## Table of maximum zone-centre phonon frequency without LO shift, formation energy and minimum optical phonon frequency for crystals of space group P4/mmm

This table reports the maximum zone-centre phonon frequency without LO shift, formation energy and minimum optical phonon frequency of 15 crystals of space group P4/mmm, calculated with SevenNet-l3i5 using SevenNet 0.13.0.

```
crystal	max. phonon at Γ, no LO shift (cm⁻¹)	formation energy (eV/atom)	min. optical phonon at Γ (cm⁻¹)
Ru2SiGe	254.8	-0.42	56.9
Hf3SnPb2O9	714.9	-2.51	-130.2
KScZr2O6	814.4	-2.78	-297.0
LiInO2	664.6	-1.34	-348.5
Ba2TiSnSe6	233.1	-1.15	-134.6
K2CdPbCl6	242.7	-1.45	-49.8
NbCo2Rh	226.2	-0.24	40.2
Sr2SbCl	185.3	-1.60	17.2
CaHfSO2	487.2	-2.66	-200.3
Sr2RuBiO6	670.2	-1.66	-177.0
KNaTa2S6	416.3	-0.92	-74.3
Ti2AlRu	348.4	-0.58	131.3
Cu6PdRuN2	631.2	0.33	70.3
ScAlBi2O6	777.9	-2.00	-218.7
YCd4PO4	429.1	-1.25	51.8
```

- At the upper end of the range of formation energy lies Cu6PdRuN2 with 0.33 eV/atom, and at the lower end KScZr2O6 with −2.78 eV/atom.
- Moving to entries with a higher minimum optical phonon frequency, one usually finds that the formation energy is higher as well.
- This does not hold for Hf3SnPb2O9 compared with LiInO2. With a higher minimum optical phonon frequency, −130.2 cm⁻¹ versus −348.5 cm⁻¹, Hf3SnPb2O9 nonetheless has a lower formation energy, −2.51 eV/atom versus −1.34 eV/atom.
- Averaged over the 7 entries that contain oxygen, the formation energy is −2.03 eV/atom, whereas the remaining crystals average −0.75 eV/atom.

By convention, the phonon frequencies below report imaginary modes as negative numbers, and these mark the structure as unstable in this form.